# Computed formation energy, estimated Vickers hardness, Poisson's ratio and transverse speed of sound of crystals that contain aluminium

The values of formation energy, estimated Vickers hardness, Poisson's ratio and transverse speed of sound below were calculated, not measured. They cover 12 crystals that contain aluminium and were obtained with PET-OMat-S in UPET 0.3.1.

| crystal | formation energy (eV/atom) | estimated Vickers hardness (GPa) | Poisson's ratio | transverse speed of sound (km/s) |
|---|---|---|---|---|
| InAlSb2 (P3m1) | -0.109 | 3.3 | 0.280 | 2.136 |
| AlGa3Sb4 (P-43m) | -0.141 | 4.5 | 0.237 | 2.456 |
| AlGa3InSb4As (Cm) | -0.165 | 4.0 | 0.255 | 2.274 |
| AlIn2As2P (Cm) | -0.323 | 4.7 | 0.269 | 2.606 |
| Al3SbAsP (C222_1) | -0.377 | 5.4 | 0.265 | 3.209 |
| Al4In2P5N (Cm) | -0.422 | 5.4 | 0.298 | 3.258 |
| Al2InAsP2 (I-4m2) | -0.440 | 5.8 | 0.267 | 3.259 |
| Al4In2AsP5 (P3m1) | -0.446 | 5.9 | 0.267 | 3.387 |
| Al4In4AsN7 (P3m1) | -0.454 | 8.3 | 0.307 | 3.236 |
| Al6As5P (Cm) | -0.503 | 6.2 | 0.255 | 3.465 |
| Al3As2P (I-4m2) | -0.524 | 6.3 | 0.256 | 3.615 |
| AlGaPN (Pmc2_1) | -0.570 | 10.4 | 0.249 | 4.247 |

The estimated Vickers hardness and the formation energy tend to move in opposite directions. AlGa3Sb4 and AlGa3InSb4As go against the tendency. The estimated Vickers hardness is higher for AlGa3Sb4, at 4.5 GPa against 4.0 GPa. Its formation energy is still higher, at -0.141 eV/atom against -0.165 eV/atom. Averaged over the 4 crystals that contain antimony, the formation energy is -0.198 eV/atom. The remaining crystals give -0.460 eV/atom. The highest formation energy belongs to InAlSb2. The lowest belongs to AlGaPN.

Calculations of this kind do not show whether all of these crystals can be made. Some exist only on paper.